Table of ionisation energy and band gap for sheets that contain sulfur

For 9 sheets that contain sulfur, the table gives the ionisation energy and band gap as calculated with PBEsol+D3 in GPAW. The structures come from an earlier relaxation with PBE+D3(BJ).

| crystal | form | ionisation energy (eV) | band gap (eV) |
|---|---|---|---|
| SnSeS | 3 layers | 6.0 | 0.75 |
| In2SeS | 2 layers | 6.0 | 1.07 |
| SiS2 | 2 layers | 6.5 | 3.10 |
| Sb2S3 | single layer | 6.0 | 1.29 |
| SnS2 | 2 layers | 6.7 | 1.46 |
| GaS | 3 layers | 5.7 | 1.78 |
| GeS2 | single layer | 5.6 | 1.39 |
| Ga3SeS2 | 2 layers | 5.7 | 1.71 |
| BiSbS3 | single layer | 6.1 | 1.14 |

The band gap does not follow the ionisation energy in any clear way across these crystals.